This table gives the defect formation energy and maximum shift of a host atom of 10 indium interstitials. All values were calculated with PBEsol using VASP.

| crystal | crystal structure | defect | defect formation energy (eV) | max. shift of a host atom (Å) |
|---|---|---|---|---|
| AlIn2N3 | Cmc2_1 | In interstitial, cell of 25 atoms | 7.788 | 1.926 |
| ScInN2 | P-6m2 | In interstitial, cell of 33 atoms | 6.934 | 0.469 |
| Al3Ga2InN6 | P3m1 | In interstitial, cell of 37 atoms | 6.712 | 1.576 |
| YAl2InN4 | P3m1 | In interstitial, +3% biaxial strain in the (0001) plane, cell of 33 atoms | 4.032 | 2.210 |
| InP | zinc blende | In interstitial, cell of 33 atoms | 3.948 | 0.133 |
| GaInCu2O4 | P-3m1 | In interstitial, cell of 33 atoms | 3.090 | 0.772 |
| Ga2In3As4P | R3m | In interstitial, cell of 31 atoms | 2.609 | 2.686 |
| InTe | rock salt | In interstitial, cell of 33 atoms | 1.912 | 0.387 |
| Ga3InSb4 | P-4m2 | In interstitial, cell of 33 atoms | 1.487 | 2.580 |
| GaIn3S6 | R3 | In interstitial, cell of 31 atoms | 1.287 | 0.586 |

- In this table I see no clear relation between the defect formation energy and the maximum shift of a host atom.
- Separating the 4 crystals that contain nitrogen from the rest gives mean defect formation energies of 6.367 eV and 2.389 eV, respectively.
- The lowest defect formation energy in this set is that of the In interstitial in GaIn3S6 (1.287 eV), and the highest is that of the In interstitial in AlIn2N3 (7.788 eV).